The band gaps of 7 crystals of three elements, calculated at the revPBE+D3 level with GPAW, are listed in the table. Prior to these calculations, all structures were relaxed with LDA. Unlike the other quantities, the mean atomic mass is fixed by the chemical formula and requires no calculation.

| crystal | structure | band gap (eV) | mean atomic mass (u) |
|---|---|---|---|
| InAgO | Cmme | 0.00 | 79.56 |
| Li5CuCl6 | C2/m | 2.69 | 25.91 |
| LiInO | P4/mmm | 0.00 | 45.92 |
| Li5AgCl6 | C2/m | 3.84 | 29.61 |
| NaLi5Cl6 | C2/m | 6.64 | 22.53 |
| Li5AuCl6 | C2/m | 3.19 | 37.03 |
| InCuO | Cmme | 0.00 | 64.79 |

For the series Li5CuCl6 2.69 eV, Li5AgCl6 3.84 eV, Li5AuCl6 3.19 eV, obtained by moving one element down its group, the steps in band gap do not all have the same sign. A broad inverse correlation between mean atomic mass and band gap is observed, with a higher mean atomic mass mostly going together with a smaller band gap. An exception is provided by Li5AgCl6 and Li5CuCl6: Li5AgCl6 has the higher mean atomic mass (29.61 u against 25.91 u), yet its band gap is larger (3.84 eV against 2.69 eV). When the crystals are divided according to whether they contain indium, mean band gaps of 0.00 eV (for the 3 that do) and 4.09 eV (for the others) are obtained.